This section reports the minimum direct gap, ionisation energy and electron affinity of 7 films with (110) faces. The values were computed at the LDA level using VASP 6.6.1. Structural relaxation preceded these calculations and was done with PBEsol.

```
crystal       crystal structure                     film  minimum direct gap (eV)  ionisation energy (eV)  electron affinity (eV)
CdGeAs2(110)              I-42d                    6.3 Å                     0.44                     5.3                   4.976
GeSn(110)           zinc blende         10.8 Å, H-capped                     0.45                     4.6                   4.163
InN(110)            zinc blende                   10.6 Å                     0.45                     5.5                   5.133
ScN(110)                      –  10 Å, Sc at the surface                     0.66                     3.7                   3.379
Cu4SO(110)                P-43m                    6.4 Å                     0.96                     5.6                   4.923
HfGeTe4(110)             Cmc2_1                    3.8 Å                     1.19                     5.2                   4.080
MgO(110)              rock salt                   14.9 Å                     2.15                     5.0                   2.820
```

The ionisation energy ranges from 3.7 eV for ScN(110) to 5.6 eV for Cu4SO(110). Where the ionisation energy is higher, the electron affinity is mostly larger too. Cu4SO(110) and CdGeAs2(110) run against this tendency. Cu4SO(110) has the higher ionisation energy (5.6 eV against 5.3 eV), yet its electron affinity is smaller (4.923 eV against 4.976 eV).